Values of net spin moment per atom, degree of spin polarisation near the Fermi level and density of states near the Fermi level were computed with r2SCAN in the unnamed plane-wave code for 9 crystals of space group Imm2. They are listed below. The calculations used crystal structures relaxed with PBEsol. Values of the mean atomic mass follow from the composition and were not obtained from the calculations.

```
crystal,net moment per atom (μB),mean atomic mass (u),degree of spin polarisation (%),DOS within 0.2 eV of the Fermi level (states/eV per atom)
FeCoNi,1.748,57.82,68.25,0.796
VSi4C5,0.100,22.33,99.49,0.224
LaSmPt2Rh2,0.940,147.54,50.04,0.935
Zn2CuO3,0.167,40.38,97.03,0.450
Fe3CoNi3,1.733,57.51,64.97,0.746
KCrBiO3,0.567,58.01,25.81,0.268
MnFe2Co2,2.349,56.90,51.31,0.903
KCrSbO3,0.559,43.48,36.16,0.264
FeCoTe2,0.855,92.49,16.28,0.589
```

Of all crystals in the table, VSi4C5 has the highest degree of spin polarisation near the Fermi level, at 99.49 %. FeCoTe2 has the lowest, at 16.28 %. The degree of spin polarisation near the Fermi level and the mean atomic mass tend to change in opposite directions: crystals with a higher degree of spin polarisation near the Fermi level mostly have a lower mean atomic mass. FeCoNi has a higher degree of spin polarisation near the Fermi level than KCrSbO3 (68.25 % against 36.16 %), but its mean atomic mass is higher (57.82 u against 43.48 u). LaSmPt2Rh2 and KCrBiO3 also deviate from the trend: LaSmPt2Rh2 has the higher degree of spin polarisation near the Fermi level (50.04 % against 25.81 %), but its mean atomic mass is higher (147.54 u against 58.01 u).